Calculated density and volume per atom of crystals of space group I4/mcm

This page collects calculated density and volume per atom for 17 crystals of space group I4/mcm. The calculations were carried out in the unnamed plane-wave code at the PBE level. The mean atomic mass is not a calculated result but follows from the formula.

| crystal | mean atomic mass (u) | density (g/cm³) | volume per atom (Å³) |
|---|---|---|---|
| Ba | 137 | 3.52 | 64.8 |
| MgS | 28 | 1.95 | 24.1 |
| Os | 190 | 20.33 | 15.5 |
| AlN | 20 | 3.06 | 11.1 |
| Na2Nb | 46 | 2.62 | 29.4 |
| InHgSe2 | 118 | 7.24 | 27.2 |
| Na2Sc | 30 | 1.49 | 33.8 |
| RbAs2 | 78 | 3.30 | 39.4 |
| BSe | 45 | 4.46 | 16.7 |
| P | 31 | 2.46 | 20.9 |
| Mg4S | 26 | 0.95 | 45.0 |
| AlC2 | 17 | 2.86 | 9.9 |
| LiTiH3 | 12 | 2.19 | 8.8 |
| LiCl | 21 | 1.56 | 22.6 |
| KSiSe3 | 61 | 4.08 | 24.8 |
| GeBiH3 | 57 | 7.42 | 12.7 |
| B | 11 | 1.51 | 11.9 |

Of all crystals in the table, Mg4S has the lowest density (0.95 g/cm³) and Os the highest (20.33 g/cm³). In general, the density is higher where the mean atomic mass is higher. Na2Sc and AlC2 go against this. Although the mean atomic mass of Na2Sc (30 u) is higher than that of AlC2 (17 u), a lower density is obtained for Na2Sc: 1.49 g/cm³ against 2.86 g/cm³. The lower density of Na2Sc compared with AlC2 comes from the room its atoms take up: 33.8 Å³ per atom, against 9.9 Å³. Its atoms are heavier, but density is the mean atomic mass over the volume per atom, and here the difference in volume dominates.